The table lists the volume per atom, minimum optical phonon frequency and maximum zone-centre phonon frequency without LO shift of 14 crystals of space group Cm, calculated with rigid-ion Morse in LAMMPS 22 Jul 2025. The mean atomic mass follows directly from the formula.

```
crystal	volume per atom (Å³)	min. optical phonon at Γ (cm⁻¹)	max. phonon at Γ, no LO shift (cm⁻¹)	mean atomic mass (u)
MgSiO3	10.1	-155	964.2	20.1
ZnSiO3	10.0	-153	961.0	28.3
Ba3Al2SnO8	13.6	-85	746.8	50.9
ZnSnO3	11.9	-52	828.0	46.4
Zr3GeO8	13.3	-31	980.3	39.5
CaZrO3	13.4	52	825.9	35.9
Zn5CoO6	11.7	97	658.7	40.2
MgZn6O7	11.7	97	672.5	37.8
MgZnSn2O6	12.0	110	762.5	42.3
MgZnGe2O6	10.9	114	887.8	33.1
MgZnAl4O8	9.6	115	864.6	23.3
MgZn3O4	11.7	116	650.8	35.6
Mg2Zn3O5	11.8	117	656.0	32.5
MgZnO2	11.8	121	642.7	30.4
```

Where the volume per atom is larger, the mean atomic mass tends to be higher too. CaZrO3 goes against this: its volume per atom is larger than that of ZnSnO3 (13.4 Å³ against 11.9 Å³), yet its mean atomic mass is lower (35.9 u against 46.4 u).

A further exception concerns Mg2Zn3O5 and Zn5CoO6. Although the volume per atom of Mg2Zn3O5 is larger (11.8 Å³ against 11.7 Å³), its mean atomic mass is lower (32.5 u against 40.2 u). The volume per atom is largest for Ba3Al2SnO8, at 13.6 Å³, and smallest for MgZnAl4O8, at 9.6 Å³. Imaginary phonon frequencies appear in the table with a negative sign. Where they occur, the structure is not stable in this form.